## Density of states near the Fermi level, band gap, formation energy and volume per atom of crystals of space group P-3m1 that contain oxygen

So what's in the table: 10 crystals of space group P-3m1 that contain oxygen, with density of states near the Fermi level, band gap, formation energy and volume per atom for each, worked out using PBEsol in VASP.

```
crystal,DOS within 0.2 eV of the Fermi level (states/eV per atom),band gap (eV),formation energy (eV/atom),volume per atom (Å³)
ZnCu2O3,0.681,0.00,-0.76,9.355
Pr2SeO2,2.582,0.00,-3.06,18.383
Na2CoGeO4,0.387,0.00,-1.09,12.400
TiAg2HgO4,0.944,0.00,-0.99,13.722
Li2TaO2,0.176,0.00,-1.71,8.963
Na2ZnGeO4,0.639,0.00,-1.04,13.318
CdCu2SiO4,0.417,0.00,-0.89,11.813
Ti2CdSiO6,0.362,0.00,-2.20,11.326
Nd2O3,2.505,0.00,-3.41,14.444
HfTa2O6,0.284,0.00,-2.85,10.190
```

Pr2SeO2 has the largest volume per atom here, 18.383 Å³. At the other end is Li2TaO2, with 8.963 Å³. In most cases, a crystal with a higher density of states near the Fermi level also has a larger volume per atom. It doesn't hold for ZnCu2O3 compared with Na2CoGeO4. Its density of states near the Fermi level is higher (0.681 states/eV per atom against 0.387 states/eV per atom), yet its volume per atom, at 9.355 Å³, is smaller than that of Na2CoGeO4, at 12.400 Å³.